### Calculated densities of states near the Fermi level for crystals of three elements

We have now calculated the densities of states near the Fermi level for 11 crystals of three elements, using r2SCAN in VASP 6.6.1, and the results are collected in the table. Before these calculations, we relaxed all structures with rev-vdW-DF2. The mean atomic mass needs no calculation, since the formula fixes it.

```
crystal,structure,DOS within 0.2 eV of the Fermi level (states/eV per atom),mean atomic mass (u)
Si4GeC3,R3m,0.22,27.63
B2AsN,P3m1,0.16,27.64
YVS6,Pm,0.27,41.53
NbFeS4,P2/m,0.39,46.17
NbPtS4,P2/m,0.58,69.37
NbFeSe4,P2/m,0.55,77.44
PtReS4,P2/m,0.51,84.92
NbFeTe4,P2/m,0.57,109.86
NbSbI,P-6m2,0.60,113.86
GePb5C4,R3m,0.18,115.67
GePb4C3,R3m,0.20,117.18
```

Of the crystals in the table, NbSbI has the highest density of states near the Fermi level, at 0.60 states/eV per atom, and B2AsN the lowest, at 0.16 states/eV per atom. Knowing the mean atomic mass of a crystal in this table tells us little about its density of states near the Fermi level.